### Sheets that contain selenium: band gap, ionisation energy and electron affinity from calculations

What you see in the table are the band gap, ionisation energy and electron affinity of 7 sheets that contain selenium, calculated with PBE+D3(BJ) using GPAW. These calculations use structures that were relaxed with a different method, PBEsol.

| crystal | band gap (eV) | ionisation energy (eV) | electron affinity (eV) |
|---|---|---|---|
| As2Se3 | 1.55 | 4.943 | 3.389 |
| Na2SnH6Se6 | 2.03 | 5.305 | 3.274 |
| Sb2Se3 | 0.55 | 5.378 | 4.833 |
| Bi2Sb4Se9 | 0.60 | 5.460 | 4.862 |
| SnSe2 | 0.84 | 5.785 | 4.948 |
| GaSe | 2.19 | 5.827 | 3.640 |
| Bi2Se3 | 0.90 | 5.909 | 5.011 |

If you sort by electron affinity, the ionisation energy tends to climb along with it. It is a tendency, not a strict rule. One pair that breaks the pattern is Bi2Sb4Se9 and GaSe. The electron affinity of Bi2Sb4Se9 is 4.862 eV and that of GaSe is 3.640 eV, yet the ionisation energy of Bi2Sb4Se9, 5.460 eV, is lower than the 5.827 eV of GaSe. Of all the crystals here, Bi2Se3 has the highest ionisation energy, at 5.909 eV, and As2Se3 has the lowest, at 4.943 eV.